For 10 crystals that contain nickel, the table gives the mean nearest-neighbour distance, density of states near the Fermi level and Fermi velocity. These are calculated values, obtained with optB88-vdW in VASP 6.6.1.

```
crystal     structure  mean nearest-neighbour distance (Å)  DOS within 0.2 eV of the Fermi level (states/eV per atom)  mean Fermi velocity (×10⁵ m/s)
NiRuSi2          P4mm                               2.3538                                                      0.481                            2.52
NbNiSi   half-Heusler                               2.4564                                                      0.966                            3.00
Fe2CoNi        P4/mmm                               2.4918                                                      1.054                            3.10
ZrAlNi2       Heusler                               2.6495                                                      0.811                            3.40
HfAlNi2       Heusler                               2.6315                                                      0.717                            3.87
AlNi2          I4/mmm                               2.4498                                                      0.635                            3.91
Ni3Sn           Fm-3m                               2.5680                                                      0.712                            4.64
NiCu2Bi       Heusler                               2.7366                                                      0.376                            6.03
NiCu2Pb       Heusler                               2.7002                                                      0.471                            6.35
AlNi             R-3m                               2.4990                                                      0.389                            6.57
```

- If we compare two crystals, the one with the higher Fermi velocity will in most cases have the lower density of states near the Fermi level.
- One exception: ZrAlNi2 has a higher Fermi velocity than NiRuSi2 (3.40 ×10⁵ m/s against 2.52 ×10⁵ m/s), while its density of states near the Fermi level is higher (0.811 states/eV per atom against 0.481 states/eV per atom).
- Of all the crystals in the table, Fe2CoNi has the highest density of states near the Fermi level, 1.054 states/eV per atom, and NiCu2Bi the lowest, 0.376 states/eV per atom.